**Density, mean nearest-neighbour distance and formation energy across crystals that contain yttrium**

For 14 crystals that contain yttrium I calculated the density, mean nearest-neighbour distance and formation energy with PBEsol, using VASP 6.6.1, and collected the results in the table below. Keep in mind that the mean atomic mass comes from the formula, not from the calculations.

```
crystal	structure	density (g/cm³)	mean atomic mass (u)	mean nearest-neighbour distance (Å)	formation energy (eV/atom)
Y2PdO4	I4/mmm	6.5	49.7	2.1230	-2.687
YSc8GaN10	P2/m	4.8	32.9	2.2227	-1.836
Y3Sc3AlN7	Cm	5.1	37.6	2.2045	-1.787
Y2AlN3	I4/mmm	5.3	41.1	2.1229	-1.446
YN	WC type	5.9	51.5	2.4381	-1.414
LaY3Pt4Bi4	Cm	11.1	168.5	2.8650	-1.045
YGaSb2	C222_1	6.8	100.5	2.8566	-0.650
Y2ZnPdSn4	P4/mmm	7.8	103.1	3.0958	-0.584
YAl2SiGe	P-3m1	4.1	48.7	2.5925	-0.433
YAl3C3	P6_3/mmc	3.9	29.4	2.0959	-0.339
Lu3YMg2	C2	6.9	110.4	3.3058	0.065
YTaMo4	F-43m	10.1	108.9	2.8145	0.092
Y2HfTiC8	Pmmm	7.1	41.7	1.8667	0.110
YP6	Pm-3m	2.6	39.2	2.3458	0.856
```

On the whole, mean atomic mass and density rise together here. Where the mean atomic mass is higher, the density is usually higher as well. Compare YN with Y2HfTiC8. Although YN has the higher mean atomic mass, 51.5 u against 41.7 u, its density of 5.9 g/cm³ is lower than that of Y2HfTiC8, 7.1 g/cm³. YN is less dense than Y2HfTiC8 despite having heavier atoms. With a volume per atom of 14.4 Å³ against 9.7 Å³, the extra room explains the difference. If you take the 4 entries that contain aluminium, their density averages 4.6 g/cm³. For the others the average is 7.0 g/cm³. In this set, LaY3Pt4Bi4 has the highest density, 11.1 g/cm³, and YP6 the lowest, 2.6 g/cm³.